**Films with (10-10) faces that contain sulfur: calculated mean nearest-neighbour distance, band gap, surface energy and electron affinity**

In the table, calculated values of the mean nearest-neighbour distance, band gap, surface energy and electron affinity are given for 11 films with (10-10) faces that contain sulfur. The calculations were performed with the unnamed code at the PBEsol level.

| crystal | crystal structure | film | mean nearest-neighbour distance (Å) | band gap (eV) | surface energy (J/m²) | electron affinity (eV) |
|---|---|---|---|---|---|---|
| Zn2CdHg3Se3S3(10-10) | P31m | 6.2 Å | 2.3824 | 1.71 | 0.281 | 4.235 |
| MgCd5SeS5(10-10) | P31m | 6.2 Å | 2.4603 | 2.17 | 0.422 | 3.942 |
| Sn3Te2S(10-10) | P-3m1 | 7.5 Å | 2.7999 | 0.47 | 0.361 | 4.446 |
| ZnHgS2(10-10) | P6_3mc | 6.8 Å | 2.3117 | 0.96 | 0.335 | 4.578 |
| PbSnS2(10-10) | R-3m | 5.9 Å | 2.6323 | 0.45 | 0.403 | 4.052 |
| Al2S3(10-10) | R-3c | 3.5 Å | 2.2809 | 2.89 | 0.296 | 3.423 |
| K2HfSb2S6(10-10) | P-3 | 11.7 Å | 2.5900 | 1.45 | 0.382 | 2.619 |
| Mg2SnS3(10-10) | P-3m1 | 9.8 Å | 2.4827 | 0.89 | 0.779 | 3.355 |
| In2S3(10-10) | R-3c | 5.7 Å | 2.4224 | 1.90 | 0.376 | 4.573 |
| Pb2SeS(10-10) | R-3m | 3.7 Å | 2.6954 | 0.55 | 0.488 | 3.823 |
| CdS(10-10) | wurtzite | 10.7 Å | 2.4667 | 1.43 | 0.392 | 4.499 |

The band gap ranges from 0.45 eV for PbSnS2(10-10) to 2.89 eV for Al2S3(10-10). Crystals with a larger band gap tend to have a smaller mean nearest-neighbour distance. Not every pair fits. For MgCd5SeS5(10-10) the band gap is 2.17 eV and the mean nearest-neighbour distance is 2.4603 Å. For ZnHgS2(10-10) they are 0.96 eV and 2.3117 Å. The mean nearest-neighbour distance of MgCd5SeS5(10-10) is larger, although its band gap is larger. The 3 crystals that contain tin have a mean band gap of 0.60 eV, while the mean for the others is 1.63 eV.